For 8 crystals that contain silver, r2SCAN calculations in the unnamed plane-wave code yield the density of states near the Fermi level, product of resistivity and mean free path and Drude plasma energy shown in the table. These calculations use structures previously relaxed with PBEsol. The mean atomic mass column reflects the formula of each crystal, not a computed value.

```json
[
  {"crystal": "AlCuAg2", "structure": "P3m1", "DOS within 0.2 eV of the Fermi level (states/eV per atom)": 0.26, "resistivity × mean free path (×10⁻¹⁶ Ω m²)": 10.564, "mean atomic mass (u)": 76.57, "Drude plasma energy (eV)": 7.141},
  {"crystal": "NaAg2", "structure": "cubic Laves", "DOS within 0.2 eV of the Fermi level (states/eV per atom)": 0.27, "resistivity × mean free path (×10⁻¹⁶ Ω m²)": 13.493, "mean atomic mass (u)": 79.58, "Drude plasma energy (eV)": 6.197},
  {"crystal": "CoCuAgMo", "structure": "F-43m", "DOS within 0.2 eV of the Fermi level (states/eV per atom)": 0.65, "resistivity × mean free path (×10⁻¹⁶ Ω m²)": 13.792, "mean atomic mass (u)": 81.57, "Drude plasma energy (eV)": 3.374},
  {"crystal": "In3Ag", "structure": "P-6m2", "DOS within 0.2 eV of the Fermi level (states/eV per atom)": 0.37, "resistivity × mean free path (×10⁻¹⁶ Ω m²)": 8.792, "mean atomic mass (u)": 113.08, "Drude plasma energy (eV)": 8.911},
  {"crystal": "AgSn3", "structure": "P-6m2", "DOS within 0.2 eV of the Fermi level (states/eV per atom)": 0.44, "resistivity × mean free path (×10⁻¹⁶ Ω m²)": 9.360, "mean atomic mass (u)": 116.00, "Drude plasma energy (eV)": 8.041},
  {"crystal": "AgAuPd2Sn2", "structure": "P-3m1", "DOS within 0.2 eV of the Fermi level (states/eV per atom)": 0.26, "resistivity × mean free path (×10⁻¹⁶ Ω m²)": 14.591, "mean atomic mass (u)": 125.85, "Drude plasma energy (eV)": 6.180},
  {"crystal": "Ta2Ag", "structure": "CdI2 type", "DOS within 0.2 eV of the Fermi level (states/eV per atom)": 0.66, "resistivity × mean free path (×10⁻¹⁶ Ω m²)": 8.596, "mean atomic mass (u)": 156.59, "Drude plasma energy (eV)": 6.376},
  {"crystal": "AgW2", "structure": "CdI2 type", "DOS within 0.2 eV of the Fermi level (states/eV per atom)": 0.69, "resistivity × mean free path (×10⁻¹⁶ Ω m²)": 8.756, "mean atomic mass (u)": 158.52, "Drude plasma energy (eV)": 5.843}
]
```

At 14.591 ×10⁻¹⁶ Ω m², the product of resistivity and mean free path of AgAuPd2Sn2 is the largest in the set. Ta2Ag has the smallest, 8.596 ×10⁻¹⁶ Ω m². The product of resistivity and mean free path and the density of states near the Fermi level mostly move in opposite directions across the table. The trend fails for CoCuAgMo against AlCuAg2: CoCuAgMo leads in product of resistivity and mean free path (13.792 ×10⁻¹⁶ Ω m² against 10.564 ×10⁻¹⁶ Ω m²), but its density of states near the Fermi level is higher (0.65 states/eV per atom against 0.26 states/eV per atom). With a product of resistivity and mean free path of 8.792 ×10⁻¹⁶ Ω m² for In3Ag and 8.756 ×10⁻¹⁶ Ω m² for AgW2, the two match closely, yet their densities of states near the Fermi level differ clearly: 0.37 states/eV per atom against 0.69 states/eV per atom.